We calculated the maximum atomic spin moment and band gap of 10 crystals that contain lithium with r2SCAN as implemented in VASP, and the table that follows reports the values obtained. All calculations start from crystal structures that had been relaxed beforehand with PBEsol. Unlike the other columns, the mean atomic mass was not calculated but derived from the formula of each crystal. Whether every one of these crystals can be made is not something these calculations reveal, and some of them exist only on paper.

| crystal | max. spin moment of an atom (μB) | band gap (eV) | mean atomic mass (u) |
|---|---|---|---|
| Li2MnF6 (P-3m1) | 2.801 | 3.091 | 20.31 |
| LiCoPO4 (I-4) | 2.663 | 2.212 | 22.98 |
| LiCrS2 (C2/m) | 2.870 | 1.516 | 30.76 |
| LiVF4 (I4_1md) | 1.855 | 0.564 | 22.31 |
| Li12ReMoN8 (P-4m2) | 0.590 | 0.262 | 21.70 |
| LiCo3O6 (C2/m) | 0.585 | 0.000 | 27.97 |
| LiGa4Fe6 (R-3m) | 2.408 | 0.000 | 56.45 |
| Li2FeCuO4 (I-4m2) | 3.464 | 0.000 | 24.66 |
| Li2IrMoO6 (R3) | 0.624 | 0.000 | 39.80 |
| LiTbSi (half-Heusler) | 5.854 | 0.000 | 64.65 |

On the whole, the mean atomic mass is lower where the band gap is larger, even if not every pair of crystals follows this pattern. Not all crystals follow the trend, as LiCoPO4 and Li12ReMoN8 show. The band gap is larger for LiCoPO4 (2.212 eV versus 0.262 eV), but the mean atomic mass of LiCoPO4, 22.98 u, is higher than that of Li12ReMoN8, 21.70 u. A second departure from this tendency appears for LiCrS2 and Li2FeCuO4: although LiCrS2 has the larger band gap (1.516 eV against 0.000 eV), its mean atomic mass of 30.76 u is higher than the 24.66 u found for Li2FeCuO4.